Calculated distance to the site's neighbours and density of states near the Fermi level for point defects in crystals that contain titanium

I ran PBEsol calculations in VASP on 9 point defects in crystals that contain titanium, and the table below collects their distance to the site's neighbours and density of states near the Fermi level.

```
crystal      crystal structure                                           defect  mean distance to neighbours (Å)  DOS within 0.4 eV of the Fermi level (states/eV per atom)
TiVCN                      R3m                                           25% Sn                           2.1709                                                       0.48
HfTi3N4                   Cmmm  16.7% Zr, +1% biaxial strain in the (001) plane                           2.1861                                                       0.40
Ti2CN                     R-3m                                         6.25% Pb                           2.2810                                                       0.31
Ti4Co7Ge6                Im-3m                       Fe-doped, cell of 34 atoms                           2.3630                                                       0.58
TiTa3C4                   C2/m                                            25% S                           2.4871                                                       0.40
ZrTi3NbN5                 I4mm                                            10% S                           2.5447                                                       0.42
Ti2AuPd                   Pmm2                                         12.5% Ga                           2.7798                                                       1.11
Ti3NbSi2Ge2               Pmmm                                         12.5% Sb                           2.9362                                                       0.59
Ti2HgSn                   Pmmm                                           25% Bi                           3.0020                                                       0.82
```

Where the distance to the site's neighbours is larger, the density of states near the Fermi level is usually higher too. TiTa3C4 with 25% S and TiVCN with 25% Sn do not fit the tendency. With 2.4871 Å against 2.1709 Å, TiTa3C4 with 25% S has the larger distance to the site's neighbours, while its density of states near the Fermi level of 0.40 states/eV per atom is lower than the 0.48 states/eV per atom of TiVCN with 25% Sn. Mean distance to the site's neighbours: 2.2957 Å for the 4 crystals that contain nitrogen, 2.7136 Å for all others. I find the largest distance to the site's neighbours for Ti2HgSn with 25% Bi (3.0020 Å) and the smallest for TiVCN with 25% Sn (2.1709 Å).